### Crystals of four elements: effective electron mass and band gap

The table lists the effective electron mass and band gap of 6 crystals of four elements. All values were calculated with AM05 in ABINIT. The crystal structures were relaxed with PBEsol before these calculations.

| crystal | electron mass (mₑ) | band gap (eV) |
|---|---|---|
| HgPbSeS (P3m1) | 0.104 | 0.33 |
| AlInAsP (Pmm2) | 0.106 | 1.08 |
| Mg2ZnSnO4 (I4mm) | 0.314 | 1.63 |
| ScGaInN3 (P3m1) | 0.367 | 1.55 |
| YInH6O6 (P-6) | 0.385 | 3.04 |
| Ba2ZrTiO6 (Fm-3m) | 0.577 | 2.34 |

There is a trend in the table. Crystals with a larger band gap tend to have a larger effective electron mass. Mg2ZnSnO4 and ScGaInN3 go against this trend. The band gap of Mg2ZnSnO4 is larger (1.63 eV against 1.55 eV). But its effective electron mass is smaller (0.314 mₑ against 0.367 mₑ). The largest band gap belongs to YInH6O6, with 3.04 eV. The smallest band gap belongs to HgPbSeS, with 0.33 eV.

Band gaps from AM05 are usually smaller than measured ones.